**Calculated substitution energy and gap between filled and empty levels for tin-doped crystals that contain germanium**

This table reports calculated substitution energy and gap between filled and empty levels for 15 tin-doped crystals that contain germanium. The calculations used PBE in VASP.

| crystal | crystal structure | defect | substitution energy (eV) | gap between filled and empty levels (eV) |
|---|---|---|---|---|
| ScGe2SbSe5 | – | Sn-doped, sheet, cell of 36 atoms | -0.15 | 0.00 |
| Ge | P6_3/mmc | Sn-doped, cell of 32 atoms | 0.28 | 0.00 |
| Si3Ge4 | R3m | Sn-doped, cell of 42 atoms | 0.37 | 0.39 |
| SiGe | zinc blende | Sn-doped, cell of 32 atoms | 0.46 | 0.61 |
| Si7Ge3 | C2 | Sn-doped, cell of 30 atoms | 0.46 | 0.61 |
| Si5Ge3C2 | C2 | Sn-doped, cell of 30 atoms | 0.49 | 0.62 |
| Si2Ge | Cm | Sn-doped, cell of 24 atoms | 0.53 | 0.29 |
| Si5Ge | C2/m | Sn-doped, cell of 24 atoms | 0.58 | 0.47 |
| SiGeO4 | P-42_1m | Sn-doped, cell of 24 atoms | 0.84 | 2.34 |
| K2GeAs2 | Ibam | Sn-doped, cell of 30 atoms | 1.15 | 0.34 |
| Co4Si3Ge | R3 | Sn-doped, cell of 32 atoms | 1.32 | 0.00 |
| AlCuGe2P4 | I-4 | Sn-doped, cell of 32 atoms | 1.86 | 0.00 |
| AlGaGeO5 | Pc | Sn-doped, cell of 32 atoms | 2.31 | 0.00 |
| Si3Ge3N8 | P31c | Sn-doped, cell of 28 atoms | 3.95 | 2.81 |
| GeC7 | P-43m | Sn-doped, cell of 64 atoms | 5.19 | 2.24 |

In this set, substitution energy and gap between filled and empty levels do not appear to be related in any clear way. The energies given are for neutral defects, where atoms are exchanged with the pure elements.